# Crystals of space group Amm2 that contain cadmium: density of states near the Fermi level, formation energy and mean nearest-neighbour distance

The density of states near the Fermi level, formation energy and mean nearest-neighbour distance listed here for 8 crystals of space group Amm2 that contain cadmium are calculated values (PBE, VASP). The mean atomic mass is taken from the formula, not computed.

| crystal | DOS within 0.2 eV of the Fermi level (states/eV per atom) | mean atomic mass (u) | formation energy (eV/atom) | mean nearest-neighbour distance (Å) |
|---|---|---|---|---|
| BeCd2 | 0.264 | 78 | 0.2845 | 2.581 |
| Cd3NiS4 | 0.382 | 66 | -0.4429 | 2.413 |
| La2CdPb | 1.387 | 149 | -0.4459 | 3.233 |
| La2CdSi | 1.076 | 105 | -0.4601 | 2.992 |
| La2CdSn | 1.339 | 127 | -0.5468 | 3.181 |
| La2CdGe | 1.142 | 116 | -0.5473 | 3.035 |
| Zn2CdCuO4 | 0.454 | 46 | -0.9949 | 1.996 |
| Zn2CdNiO4 | 0.275 | 46 | -1.0212 | 1.997 |

The density of states near the Fermi level is highest for La2CdPb (1.387 states/eV per atom) and lowest for BeCd2 (0.264 states/eV per atom). Crystals with a higher mean atomic mass tend to have a higher density of states near the Fermi level.

An exception: BeCd2 has a higher mean atomic mass than Zn2CdCuO4 (78 u against 46 u), yet its density of states near the Fermi level is lower (0.264 states/eV per atom against 0.454 states/eV per atom). The series La2CdSi 1.076 states/eV per atom, La2CdGe 1.142 states/eV per atom, La2CdSn 1.339 states/eV per atom, La2CdPb 1.387 states/eV per atom shows the density of states near the Fermi level increasing steadily as the changing element moves down its group. Mean density of states near the Fermi level: 1.236 states/eV per atom for the 4 crystals that contain lanthanum, 0.344 states/eV per atom for the remaining ones.